Below are mean nearest-neighbour distance and work function for 16 films with (100) faces that contain germanium. All numbers come from our own PBEsol calculations in GPAW 26.7.0.

| crystal | crystal structure | film | mean nearest-neighbour distance (Å) | work function (eV) |
|---|---|---|---|---|
| Si5Ge2C3(100) | C2 | 3.8 Å | 1.967 | 4.91 |
| Ge3C(100) | P-4m2 | 5.4 Å | 2.158 | 4.82 |
| VMoGe4(100) | P2_1/m | 6.3 Å | 2.536 | 4.70 |
| NiPd2RuGe2(100) | P4/nmm | 5.5 Å | 2.436 | 4.65 |
| NiPtGe2(100) | Pmn2_1 | 5.4 Å | 2.372 | 4.65 |
| Pd2SiGe(100) | Pmn2_1 | 6.9 Å | 2.409 | 4.64 |
| MnAlGe(100) | P4/nmm | 7.7 Å | 2.478 | 4.63 |
| TiCoSiGe(100) | Pmn2_1 | 5.7 Å | 2.381 | 4.49 |
| TiVSi2Ge2(100) | C2 | 6.3 Å | 2.509 | 4.32 |
| Ti2Ga3Ge3(100) | – | 8 Å, Ge at the surface | 2.654 | 4.30 |
| CaNi2Ge2(100) | I4/mmm | 8.1 Å | 2.434 | 4.16 |
| CeNi2Ge2(100) | I4/mmm | 8.2 Å | 2.437 | 4.00 |
| Ti2SiGe(100) | Pmn2_1 | 7.3 Å | 2.483 | 3.98 |
| LaFeGe3(100) | I4mm | 8.6 Å | 2.482 | 3.96 |
| CaZn2Ge2(100) | P4/nmm | 8.5 Å | 2.617 | 3.95 |
| Ba5Ca2Mg3Ge5(100) | – | 12 Å, Ca at the surface | 2.949 | 2.57 |

We see a general tendency for a larger mean nearest-neighbour distance to go with a smaller work function. Not every pair follows the pattern. For VMoGe4(100) and CaNi2Ge2(100), the mean nearest-neighbour distances are 2.536 Å and 2.434 Å, so VMoGe4(100) has the larger mean nearest-neighbour distance, yet the work functions are 4.70 eV and 4.16 eV, and the work function of VMoGe4(100) is the larger one.